The table below covers 9 crystals that contain scandium and gives the heat capacity at 300 K, density and entropy at 298 K of each. PET-OMAD-S calculations in UPET supply every value.

| crystal | structure | isobaric heat capacity at 300 K (J/(K·mol of atoms)) | density (g/cm³) | entropy at 298 K (J/(K·mol of atoms)) |
|---|---|---|---|---|
| YScSb2 | P4/mmm | 24.48 | 5.877 | 38.3 |
| ScHf3N4 | Pm-3m | 19.38 | 11.721 | 19.6 |
| ScAlIn2N4 | Cmmm | 20.70 | 6.604 | 20.9 |
| ScAuSi | half-Heusler | 23.14 | 7.822 | 30.9 |
| LiScPd2 | P4/mmm | 23.18 | 7.253 | 31.7 |
| ScAl2Ni3 | P-3m1 | 23.32 | 5.917 | 28.9 |
| Sc4NiPd3Sb4 | P-43m | 23.95 | 7.164 | 33.6 |
| Sc2InN3 | P3m1 | 19.09 | 4.679 | 18.9 |
| Sc4Bi3Sb | Pm-3m | 24.48 | 7.507 | 39.0 |

In most cases, a crystal whose entropy at 298 K is higher also has a higher heat capacity at 300 K. Compare ScAuSi with ScAl2Ni3: ScAuSi has a higher entropy at 298 K (30.9 J/(K·mol of atoms) against 28.9 J/(K·mol of atoms)), and still its heat capacity at 300 K is lower (23.14 J/(K·mol of atoms) against 23.32 J/(K·mol of atoms)).